The table below lists the substitution energy, change in volume per atom and distance to the site's neighbours of 6 rhodium-doped crystals, all calculated with PET-OMat-S+D3(BJ) in UPET 0.3.1.

```
crystal    crystal structure                      defect  substitution energy (eV)  change in volume (%)  mean distance to neighbours (Å)
InSe                   P-6m2  Rh-doped, cell of 32 atoms                       2.2                 -1.56                           2.4532
PtSnSe2S2               P2/m  Rh-doped, cell of 24 atoms                      -0.2                 -1.50                           2.4604
ZnTe             zinc blende  Rh-doped, cell of 32 atoms                       2.0                 -0.65                           2.5636
ZnS                   P6_3mc  Rh-doped, cell of 36 atoms                       3.0                 -0.08                           2.3167
Al2Fe                   Fddd  Rh-doped, cell of 48 atoms                      -1.2                  0.66                           2.5970
SiC                   P6_3mc  Rh-doped, cell of 32 atoms                       4.2                  1.13                           1.9856
```

Of all the crystals in the table, Rh-doped SiC has the highest substitution energy (4.2 eV) and Rh-doped Al2Fe the lowest (-1.2 eV). When we compare the substitution energy with the distance to the site's neighbours, we see that a higher substitution energy usually comes with a smaller distance to the site's neighbours. Rh-doped ZnTe and Rh-doped PtSnSe2S2 depart from this pattern. The substitution energy is higher for Rh-doped ZnTe (2.0 eV) than for Rh-doped PtSnSe2S2 (-0.2 eV), yet the distance to the site's neighbours of Rh-doped ZnTe, at 2.5636 Å, is larger than the 2.4604 Å found for Rh-doped PtSnSe2S2. All defects here are neutral. Their energies are given for atoms exchanged with the pure elements.